Bulk modulus and volume per atom of crystals that contain silicon

Calculated bulk modulus and volume per atom of 13 crystals that contain silicon. Method HSE06, program unnamed. Mean atomic mass follows from the formula, not from the calculations.

| crystal | structure | bulk modulus (GPa) | volume per atom (Å³) | mean atomic mass (u) |
|---|---|---|---|---|
| MgZn7Si4 | P-43m | 73 | 17.6 | 49.5 |
| LiCoIrSi | F-43m | 223 | 10.9 | 71.5 |
| Ti2TaSi2 | P4/mbm | 181 | 15.1 | 66.6 |
| PdPtSi2 | Pmn2_1 | 183 | 14.8 | 89.4 |
| Nb2NiSi2 | Immm | 220 | 14.0 | 60.1 |
| Pt2SiGe3 | Pn-3m | 142 | 17.5 | 106.0 |
| VMoSi4 | Cmme | 212 | 12.9 | 43.2 |
| FeSi2 | P4/mmm | 214 | 12.0 | 37.3 |
| TaMoSi | P-62m | 252 | 15.1 | 101.7 |
| Pt4Si5Ge3 | P-43m | 154 | 16.7 | 94.9 |
| Ni3PdSi8 | Pm-3m | 150 | 13.7 | 42.3 |
| Zr4Si3Ge5 | Cm | 126 | 17.5 | 67.7 |
| WMoSi2C4 | P3m1 | 248 | 11.4 | 48.0 |

On the whole, the larger the volume per atom, the lower the bulk modulus. For TaMoSi the volume per atom is larger than for VMoSi4 (15.1 Å³, 12.9 Å³), but the bulk modulus is higher (252 GPa, 212 GPa). Volume per atom is largest for MgZn7Si4 (17.6 Å³) and smallest for LiCoIrSi (10.9 Å³).